For this table I ran LAMMPS 22 Jul 2025 with MEAM on 9 films with (001) faces and took their surface energy and mean nearest-neighbour distance from the output.

| crystal | crystal structure | film | surface energy (J/m²) | mean nearest-neighbour distance (Å) |
|---|---|---|---|---|
| Pt(001) | fcc | 15.9 Å | 2.273 | 2.7542 |
| Mo(001) | bcc | 9.4 Å | 2.942 | 2.7228 |
| Rh(001) | fcc | 5.7 Å | 2.906 | 2.6870 |
| CoPd(001) | C2/m | 8.7 Å | 2.035 | 2.5580 |
| Cu2Pt(001) | Immm | 11.9 Å | 1.297 | 2.5478 |
| NiCu6(001) | C2/m | 22.5 Å | 1.438 | 2.5169 |
| Ni(001) | fcc | 10.6 Å | 1.936 | 2.4756 |
| NiCu(001) | C2/m | 7.7 Å | 1.738 | 2.4713 |
| Ni3Pt(001) | C2/c | 3.7 Å | 1.917 | 2.4567 |

I see a general trend: a larger mean nearest-neighbour distance usually comes with a higher surface energy. Cu2Pt(001) and Ni3Pt(001) don't fit the trend. Although Cu2Pt(001) has the larger mean nearest-neighbour distance (2.5478 Å versus 2.4567 Å), its surface energy is lower: 1.297 J/m² against 1.917 J/m². Of all the crystals here, Mo(001) has the highest surface energy, 2.942 J/m², and Cu2Pt(001) the lowest surface energy, 1.297 J/m².